**Fluorine vacancies: maximum shift of a host atom, defect formation energy and outward shift of the neighbours**

The table lists 17 fluorine vacancies together with their maximum shift of a host atom, defect formation energy and outward shift of the neighbours, calculated with PBEsol in Quantum ESPRESSO.

\begin{tabular}{lrrrrr}
\hline
crystal & crystal structure & defect & max. shift of a host atom (Å) & defect formation energy (eV) & mean outward shift of neighbours (Å) \\
\hline
PdF3 & R-3c & F vacancy, cell of 31 atoms & 0.17 & 0.858 & -0.082 \\
CsBrF4 & Immm & F vacancy (site 1 of 3), cell of 23 atoms & 0.17 & 2.553 & -0.135 \\
FeOF & Pmn2\_1 & F vacancy, cell of 23 atoms & 0.22 & 3.846 & 0.137 \\
K2GeF6 & P-3m1 & F vacancy, cell of 26 atoms & 0.20 & 4.925 & -0.071 \\
FeF2 & P4\_2/mnm & F vacancy, cell of 23 atoms & 0.14 & 5.157 & -0.092 \\
CaCdF4 & R-3m & F vacancy (next to 3 Ca and 1 Cd), cell of 23 atoms & 0.27 & 5.210 & 0.086 \\
Ba3CdF8 & Pm & F vacancy (site 6 of 8), cell of 23 atoms & 0.73 & 5.591 & -0.168 \\
Y2PF3 & Cmmm & F vacancy (site 1 of 2), cell of 23 atoms & 0.18 & 5.742 & 0.122 \\
CsKF2 & P4/mmm & F vacancy (next to 4 Cs and 2 K), cell of 31 atoms & 0.21 & 5.978 & 0.088 \\
Li4NF & I4\_1/a & F vacancy, cell of 23 atoms & 0.05 & 6.203 & 0.043 \\
KF & rock salt & F vacancy, cell of 31 atoms & 0.08 & 6.264 & 0.081 \\
LaOF & P4/nmm & F vacancy, cell of 23 atoms & 0.04 & 6.438 & -0.006 \\
BaLiF3 & cubic perovskite & F vacancy, cell of 39 atoms & 0.06 & 6.540 & 0.060 \\
Mg3NF3 & Pm-3m & F vacancy, cell of 27 atoms & 0.03 & 6.564 & 0.010 \\
CaF2 & fluorite & F vacancy, cell of 47 atoms & 0.03 & 6.628 & 0.032 \\
RbMgF3 & P6\_3/mmc & F vacancy (site 2 of 2), cell of 29 atoms & 0.07 & 6.809 & 0.062 \\
LiF & I4/mmm & F vacancy, −1.6\% biaxial strain in the (001) plane, cell of 31 atoms & 0.05 & 7.049 & 0.032 \\
\hline
\end{tabular}

A higher defect formation energy goes, as a rule, with a smaller maximum shift of a host atom. Of the F vacancy in Ba3CdF8 and the F vacancy in PdF3, it is the F vacancy in Ba3CdF8 that has the higher defect formation energy (5.591 eV, against 0.858 eV for the F vacancy in PdF3). Its maximum shift of a host atom, however, is larger: 0.73 Å against 0.17 Å. The energies listed are those of neutral defects, referred to the pure elements for the atoms added or removed.